### Computed density and mean nearest-neighbour distance for crystals of space group P2_13

Calculations with PET-MAD-S 1.6, run in UPET 0.3.1, supply the density and mean nearest-neighbour distance of the 7 crystals of space group P2_13 in the table. Unlike the other columns, the mean atomic mass needs no calculation, since the formula fixes it.

```
crystal   density (g/cm³)  mean atomic mass (u)  mean nearest-neighbour distance (Å)
MoSi                7.268                 62.02                                 2.44
WGe                13.885                128.24                                 2.51
GaMo                9.029                 82.84                                 2.52
HfSn               11.066                148.60                                 2.93
CaPt                8.988                117.58                                 2.93
Na3AsSe3            3.589                 54.40                                 2.67
ZrSb                7.674                106.49                                 2.98
```

On the whole, the density grows with the mean atomic mass: where the mean atomic mass is higher, the density is mostly higher too. HfSn and WGe run against this trend: HfSn has the higher mean atomic mass (148.60 u against 128.24 u), yet its density is lower, 11.066 g/cm³ against 13.885 g/cm³. HfSn has heavier atoms than WGe and is still the less dense crystal. Each atom occupies 22.30 Å³ on average, compared with 15.34 Å³, and this accounts for the difference.